### Point defects in crystals that contain gallium: maximum shift of a host atom, outward shift of the neighbours and defect formation energy

In this experiment the maximum shift of a host atom, outward shift of the neighbours and defect formation energy of 7 point defects in crystals that contain gallium were computed with PBE, and VASP 6.6.1 was used for all runs. The table collects the results.

```
crystal      crystal structure                                                      defect  max. shift of a host atom (Å)  mean outward shift of neighbours (Å)  defect formation energy (eV)
GaInO3                     R32                                Ga vacancy, cell of 39 atoms                          0.242                                   0.2                           8.8
Al2GaIn3N6                P3m1                  N vacancy (next to 4 Al), cell of 35 atoms                          0.177                                   0.1                           4.4
Ga4SbAs2P                 P3m1  As-on-Ga antisite (next to 3 As and 1 P), cell of 32 atoms                          0.131                                   0.1                           1.8
Ga2SbAs                  P-4m2                         As-on-Ga antisite, cell of 32 atoms                          0.198                                   0.1                           1.4
Al7GaAs4P4                Pmm2           As-on-P antisite (next to 4 Al), cell of 32 atoms                          0.068                                   0.1                           0.3
Al2Ga2As3P                  Cm           Ga-on-As antisite (site 2 of 3), cell of 32 atoms                          0.088                                   0.0                           2.4
Ga2In2SbAs3                 Pm           Ga-on-As antisite (site 3 of 3), cell of 32 atoms                          0.083                                   0.0                           1.5
```

Crystals with a larger outward shift of the neighbours tend to have a larger maximum shift of a host atom as well. The outward shift of the neighbours of the As-on-P antisite in Al7GaAs4P4 is larger than that of the Ga-on-As antisite in Al2Ga2As3P, 0.1 Å compared with 0.0 Å, and still its maximum shift of a host atom is smaller: 0.068 Å for the As-on-P antisite in Al7GaAs4P4, 0.088 Å for the Ga-on-As antisite in Al2Ga2As3P.